Tantalum-doped crystals: distance to the site's neighbours, substitution energy and change in volume per atom

Below are 13 tantalum-doped crystals. For each one, the table gives distance to the site's neighbours, substitution energy and change in volume per atom. The values come from r2SCAN+D3(BJ) calculations in VASP.

| crystal | crystal structure | defect | mean distance to neighbours (Å) | substitution energy (eV) | change in volume (%) |
|---|---|---|---|---|---|
| GeSeS | P3m1 | Ta-doped, cell of 27 atoms | 2.5202 | -2.391 | 2.6 |
| WS2 | P6_3/mmc | Ta-doped, cell of 24 atoms | 2.4318 | -0.799 | 0.4 |
| NbWSe3S | P3m1 | Ta-doped, cell of 24 atoms | 2.5711 | -0.909 | 1.2 |
| TiS2 | CdI2 type | Ta-doped, cell of 27 atoms | 2.4376 | 0.815 | 0.3 |
| WMo3Se2S6 | Cm | Ta-doped, cell of 24 atoms | 2.4697 | -0.503 | 0.5 |
| WMoS4 | P-6m2 | Ta-doped, cell of 24 atoms | 2.4322 | -0.792 | 0.4 |
| ZrHfTeS3 | P3m1 | Ta-doped, cell of 24 atoms | 2.5028 | 2.631 | -1.9 |
| WMoSe4 | P-6m2 | Ta-doped, cell of 24 atoms | 2.5592 | -0.816 | 0.6 |
| WMoSeS3 | P3m1 | Ta-doped, cell of 24 atoms | 2.4359 | -0.771 | 0.5 |
| ZrMoS4 | R3m | Ta-doped, cell of 24 atoms | 2.4465 | 1.021 | -1.8 |
| WMoTeSe3 | P3m1 | Ta-doped, cell of 24 atoms | 2.6481 | -0.697 | 0.7 |
| Hf4Te3Se3S2 | P3m1 | Ta-doped, cell of 36 atoms | 2.7161 | 2.141 | -1.2 |
| SnS2 | CdI2 type | Ta-doped, cell of 27 atoms | 2.4817 | -1.204 | -0.5 |

As a rule, a larger change in volume per atom comes with a lower substitution energy. The rule is not strict. Ta-doped WMoTeSe3 and Ta-doped SnS2 are one exception. The change in volume per atom of Ta-doped WMoTeSe3 is larger (0.7 % against -0.5 %). But its substitution energy is higher (-0.697 eV against -1.204 eV). The mean substitution energy is 1.358 eV for the 3 crystals that contain tellurium, and -0.635 eV for the others. Two conventions apply. The defects are neutral, and atoms are exchanged with the pure elements.